Calculated density and volume per atom of crystals of three elements

For 16 crystals of three elements, the density and volume per atom given here were calculated with PBE, using VASP.

```
crystal    structure  density (g/cm³)  volume per atom (Å³)
In2Au3Sn        C2/m             11.3                23.003
YOs2Si2       I4/mmm             10.3                16.880
InCu2Ag        F-43m              9.0                16.073
Hf3GeO8         Cmmm              8.5                11.957
In2Bi3Sb       P-6m2              8.4                32.403
Pb2TeSe         P2/m              7.9                32.695
Eu2TeO          R-3m              7.7                24.079
GdYSb2          R-3m              6.7                30.347
MnNi6O8         R-3m              6.1                 9.684
Ge3Sn2C3          Pm              5.9                17.157
In2AsP        Pca2_1              5.5                25.533
Ba3Zn2As4       C2/m              5.4                28.885
YAlN2           P3m1              4.2                14.362
Li4Mg3Hg       Im-3m              3.3                19.213
Sr2SeCl2        Ibam              3.0                36.387
AsPO5             Cc              2.9                15.104
```

Sr2SeCl2 shows the largest volume per atom in the table (36.387 Å³), while the smallest belongs to MnNi6O8 (9.684 Å³). In this table, the density and the volume per atom show no clear relation to each other. Density equals the mean atomic mass divided by the volume per atom. With the mass in u and the volume in Å³, multiplying by 1.6605 gives the density in g/cm³.

PBE usually gives volumes slightly larger than measured ones, and so densities that are slightly too low.